**Films that contain titanium: mean nearest-neighbour distance and surface energy**

This table covers 17 films that contain titanium. It gives their mean nearest-neighbour distance and surface energy, calculated with PET-OMat-S. The program was UPET.

```
crystal	crystal structure	film	mean nearest-neighbour distance (Å)	surface energy (J/m²)
TiTa4Mo5(101)	P4/mmm	9.4 Å	2.642	2.88
TiTaC2(10-10)	R-3m	3.6 Å	2.073	2.84
TiN(110)	rock salt	10.4 Å	2.057	2.67
Zr2Ti2CN3(11-20)	R3m	7.8 Å	2.084	2.55
TiRu(110)	CsCl type	12.9 Å	2.623	2.52
Ti2NiPtSi2(100)	Pmn2_1	3.7 Å	2.430	2.15
Ti2CS(11-20)	P6_3/mmc	4.7 Å	2.164	2.15
ZrTiO4(001)	P2_1	10.3 Å	1.968	2.14
TiMo(010)	Cmmm	4.6 Å	2.608	2.04
Ti2AlMo(110)	Heusler	11.1 Å	2.688	2.00
Ti3MoN2(010)	Imm2	6.3 Å	2.011	1.80
Ti2C(001)	Fd-3m	6.4 Å	2.082	1.80
Ti2ZnPd(110)	P4mm	4.5 Å	2.599	1.46
HfTiO4(001)	C2/m	13.0 Å	1.908	1.15
TiGe2(010)	Immm	3.5 Å	2.633	1.03
TiSi(010)	Cmmm	8.2 Å	2.640	1.03
Ti2Sb(001)	I4/mmm	14.8 Å	2.790	0.79
```

The surface energy ranges from 0.79 J/m² for Ti2Sb(001) to 2.88 J/m² for TiTa4Mo5(101). Sorting by mean nearest-neighbour distance gives no clear order in the surface energy. Compare TiTa4Mo5(101) and TiMo(010). Mean nearest-neighbour distance: 2.642 Å and 2.608 Å. Surface energy: 2.88 J/m² and 2.04 J/m². Similar mean nearest-neighbour distance, different surface energy.